Summary of elastic constant C33, elastic constant C11, elastic constant C13 and mean nearest-neighbour distance for crystals of four elements

The following table gives elastic constant C33, elastic constant C11, elastic constant C13 and mean nearest-neighbour distance for 11 crystals of four elements. These are calculated values, obtained with MACE at the MACE-MPA-0 level.

| crystal | C33 (GPa) | C11 (GPa) | C13 (GPa) | mean nearest-neighbour distance (Å) |
|---|---|---|---|---|
| HfTiTa2Si4 (R3m) | 176.83 | 206.97 | 99 | 2.551 |
| CoPtRu2Si8 (P4mm) | 216.23 | 185.86 | 162 | 2.401 |
| ZnCd2Ag4Pd (R-3m) | 149.02 | 124.82 | 50 | 2.805 |
| LiLaAu4Ge4 (P4mm) | 92.20 | 95.69 | 63 | 2.691 |
| V3Al2MoN2 (P3m1) | 347.98 | 312.67 | 174 | 2.185 |
| La2TlCdAg4 (P4/mmm) | 68.26 | 72.54 | 46 | 3.152 |
| AlInSbN (R3m) | 109.87 | 80.29 | 53 | 2.170 |
| In3AsPN (P3m1) | 137.79 | 109.51 | 47 | 2.394 |
| AlGaIn6N8 (P3m1) | 240.66 | 211.00 | 76 | 2.028 |
| MgAlNi6C2 (P4/mmm) | 294.35 | 315.36 | 114 | 2.039 |
| Y2Ni3SbCl (R3m) | 96.93 | 56.41 | 46 | 2.559 |

The mean nearest-neighbour distance ranges from 2.028 Å for AlGaIn6N8 to 3.152 Å for La2TlCdAg4. On the whole, crystals with a higher elastic constant C33 have a smaller mean nearest-neighbour distance. Compare HfTiTa2Si4 with AlInSbN: elastic constant C33 176.83 GPa against 109.87 GPa, mean nearest-neighbour distance 2.551 Å against 2.170 Å. Here the higher elastic constant C33 comes with a larger mean nearest-neighbour distance, contrary to the tendency.